The calculations used PBE as implemented in CP2K. They were carried out for 13 crystals that contain chromium. The table gives the resulting degree of spin polarisation near the Fermi level and density of states near the Fermi level. Before these calculations, all structures were relaxed with PBEsol.

\begin{tabular}{lrr}
\hline
crystal & degree of spin polarisation (\%) & DOS within 0.2 eV of the Fermi level (states/eV per atom) \\
\hline
NbCrO4 (Cmmm) & 92.28 & 0.141 \\
CrO2 (P4\_2/mnm) & 100.00 & 0.210 \\
VCr2As2I2 (C2/m) & 88.99 & 0.237 \\
BaYCrCuO5 (P4mm) & 76.10 & 0.277 \\
Cr3Te4 (C2/m) & 65.53 & 0.345 \\
TaCrC2 (R-3m) & 29.27 & 0.418 \\
NbCrS4 (Cmmm) & 42.12 & 0.430 \\
ZrHfCr2N4 (Pmm2) & 28.81 & 0.445 \\
Nb2CrCN2 (Immm) & 26.29 & 0.530 \\
Ti3CrCN3 (Pm) & 34.43 & 0.547 \\
MnCrTe2 (P-3m1) & 12.42 & 0.579 \\
CrNiTe2 (P-3m1) & 32.01 & 0.619 \\
Cr3ReSi4 (R3) & 17.16 & 0.760 \\
\hline
\end{tabular}

Sorted by density of states near the Fermi level, the table starts with NbCrO4 at 0.141 states/eV per atom. It ends with Cr3ReSi4 at 0.760 states/eV per atom. Where the density of states near the Fermi level is higher, the degree of spin polarisation near the Fermi level is mostly lower. An exception appears with CrNiTe2 and Nb2CrCN2. With 0.619 states/eV per atom, CrNiTe2 has the higher density of states near the Fermi level, while Nb2CrCN2 has 0.530 states/eV per atom. The degree of spin polarisation near the Fermi level of CrNiTe2, 32.01 %, is higher than the 26.29 % of Nb2CrCN2. The 3 crystals that contain oxygen have a mean density of states near the Fermi level of 0.209 states/eV per atom. The others have a mean of 0.491 states/eV per atom.

Calculations of this kind leave open whether each crystal can be made. Some of the crystals exist only on paper.